Fermi velocity, density and formation energy across a set of crystals of space group R3m

The table below gives the Fermi velocity, density and formation energy of 10 crystals of space group R3m, calculated with r2SCAN in VASP.

| crystal | mean Fermi velocity (×10⁵ m/s) | density (g/cm³) | formation energy (eV/atom) |
|---|---|---|---|
| GeSnPbC | 8.388 | 7.50 | 0.76 |
| WGeC2 | 4.234 | 9.28 | 0.57 |
| FeNi2Pd | 3.285 | 9.50 | 0.04 |
| MgGeSb2 | 3.564 | 4.42 | −0.03 |
| MgRuP2 | 3.586 | 3.80 | −0.18 |
| ZrPbPI | 2.437 | 6.35 | −0.64 |
| Hf2PC | 4.072 | 8.60 | −0.65 |
| SrZrPI | 1.578 | 5.06 | −1.25 |
| CaZrPI | 1.688 | 4.68 | −1.26 |
| BaZrPI | 1.660 | 5.44 | −1.28 |

In most cases, going to a crystal with a higher Fermi velocity also brings a higher formation energy. A counterexample is Hf2PC, which has a higher Fermi velocity than FeNi2Pd (4.072 ×10⁵ m/s against 3.285 ×10⁵ m/s) and still a formation energy that is lower (−0.65 eV/atom against 0.04 eV/atom). The highest Fermi velocity in the table belongs to GeSnPbC, at 8.388 ×10⁵ m/s, and the lowest to SrZrPI, at 1.578 ×10⁵ m/s.